## A survey of minimum direct gaps in crystals that contain bromine

Using PySCF 2.15.1 with PBE0, the minimum direct gaps were calculated for 9 crystals that contain bromine, and the results are gathered in the table. We used crystal structures relaxed earlier with r2SCAN. The mean atomic mass is included for reference. It follows from the formula and is not an outcome of the calculations.

| crystal | structure | minimum direct gap (eV) | mean atomic mass (u) |
|---|---|---|---|
| LiBr | zinc blende | 6.75 | 43.42 |
| CsCaBr3 | cubic perovskite | 6.69 | 82.54 |
| LaBr3 | P6_3/m | 5.38 | 94.66 |
| BiBr3 | P6_3/m | 4.50 | 112.17 |
| AgBr | rock salt | 4.28 | 93.89 |
| KAgBr2 | P-3m1 | 3.86 | 76.69 |
| K2PtI3Br | Amm2 | 2.89 | 104.84 |
| AgBr | zinc blende | 2.61 | 93.89 |
| CuBr | zinc blende | 2.10 | 71.72 |

Among these crystals, LiBr has the largest minimum direct gap at 6.75 eV, while CuBr has the smallest at 2.10 eV. No obvious connection between the minimum direct gap and the mean atomic mass emerges from these values. With a minimum direct gap of 6.75 eV for LiBr and 6.69 eV for CsCaBr3, the two are almost alike in this respect, but their mean atomic mass is quite different: 43.42 u against 82.54 u.